Computed values for crystals of three elements: maximum zone-centre phonon frequency without LO shift and volume per atom

The table lists the maximum zone-centre phonon frequency without LO shift and volume per atom of 14 crystals of three elements. All values were calculated with PET-OMat-S in UPET.

| crystal | structure | max. phonon at Γ, no LO shift (cm⁻¹) | volume per atom (Å³) |
|---|---|---|---|
| ZnSiH6 | Imma | 1898.9 | 12.056 |
| AlBN2 | R3m | 1001.1 | 8.337 |
| AlCuO2 | P6_3/mmc | 817.3 | 10.199 |
| Si6Sn5C | Cm | 774.9 | 22.276 |
| MgSnO3 | cubic perovskite | 753.3 | 13.054 |
| TiMoN | Cmmm | 677.5 | 12.317 |
| Co3Au3O8 | R32 | 619.8 | 12.532 |
| NaMnF4 | Cmmm | 609.5 | 13.549 |
| CoPt2Si6 | I4/mmm | 398.7 | 15.063 |
| CaTlF3 | cubic perovskite | 383.6 | 18.365 |
| Al6CuRh | P-6m2 | 358.9 | 15.636 |
| HfTiSi2 | Pmmm | 355.8 | 16.237 |
| ZnSnP2 | I-42d | 342.3 | 23.211 |
| VGe2Sn | P-4m2 | 290.7 | 26.464 |

A tendency is seen between volume per atom and maximum zone-centre phonon frequency without LO shift. Where the volume per atom is larger, the maximum zone-centre phonon frequency without LO shift is mostly lower. Si6Sn5C is an exception. Its volume per atom is larger than that of NaMnF4 (22.276 Å³ against 13.549 Å³). Yet its maximum zone-centre phonon frequency without LO shift, 774.9 cm⁻¹, is higher than that of NaMnF4, 609.5 cm⁻¹.